For 6 crystals of space group I-43m, I calculated the band gaps with PBEsol in the unnamed code, and the results are in the table below. Only the mean atomic mass is not a result of the calculations, since it follows from the formula.

```json
[
  {"crystal": "Ga15InAs16", "mean atomic mass (u)": 74, "band gap (eV)": 0.33},
  {"crystal": "Na3SbSe4", "mean atomic mass (u)": 63, "band gap (eV)": 1.15},
  {"crystal": "Tl3VSe4", "mean atomic mass (u)": 122, "band gap (eV)": 1.52},
  {"crystal": "Zn3Sb4O6F6", "mean atomic mass (u)": 47, "band gap (eV)": 2.85},
  {"crystal": "GeF4", "mean atomic mass (u)": 30, "band gap (eV)": 5.68},
  {"crystal": "SiF4", "mean atomic mass (u)": 21, "band gap (eV)": 7.96}
]
```

On the whole, the band gap falls as the mean atomic mass rises in this table. Tl3VSe4 and Ga15InAs16 go the other way. The mean atomic mass is 122 u for Tl3VSe4 and 74 u for Ga15InAs16, so higher for Tl3VSe4, but the band gap of Tl3VSe4 is larger, 1.52 eV against 0.33 eV.